The table lists the band gap and effective electron mass of 16 crystals that contain germanium, calculated with mBJ in VASP. Structure relaxation had been done earlier with r2SCAN. No calculation was needed for the mean atomic mass, which followed from the formula.

```
crystal                band gap (eV)  electron mass (mₑ)  mean atomic mass (u)
Sc2Ge2O7 (C2/c)                  5.9                 3.2                 31.56
Sc2HfGeO7 (Cm)                   5.7                 2.4                 41.18
GePbH2O4 (I-42d)                 5.3                 1.8                 43.23
ZrPtGe (half-Heusler)            1.3                 1.2                119.64
Hf2GeO6 (Immm)                   2.7                 0.7                 58.40
SiGeO4 (Cc)                      7.2                 0.7                 27.45
Mg2HfGeO6 (R3)                   6.1                 0.6                 39.57
LuYGe2O7 (C2)                    6.1                 0.6                 47.38
Al2Ge2O7 (C2/c)                  5.7                 0.5                 28.29
Zr3GeO8 (Pmmm)                   2.8                 0.5                 39.52
SiGeO4 (Cmmm)                    4.9                 0.4                 27.45
Zn2GeSn2O8 (C2/m)                3.6                 0.4                 43.75
MgCdGePbO6 (R3)                  1.6                 0.3                 51.25
TaIrGe (half-Heusler)            1.1                 0.3                148.60
ZnGeN2 (Pna2_1)                  3.0                 0.2                 41.51
Ge3Sn3N8 (Pm)                    1.9                 0.2                 49.01
```

The band gap was largest for SiGeO4 (Cc), with 7.2 eV, and smallest for TaIrGe, with 1.1 eV. Where the band gap was larger, the mean atomic mass was usually lower. Against this, LuYGe2O7 had a larger band gap than Zr3GeO8 (6.1 eV and 2.8 eV), while its mean atomic mass was higher (47.38 u and 39.52 u). Mg2HfGeO6 and SiGeO4 (Cmmm) formed a further exception. Mg2HfGeO6 had the larger band gap (6.1 eV against 4.9 eV), yet its mean atomic mass was higher (39.57 u against 27.45 u). The 12 crystals that contain oxygen had a mean band gap of 4.8 eV. The others had a mean of 1.8 eV.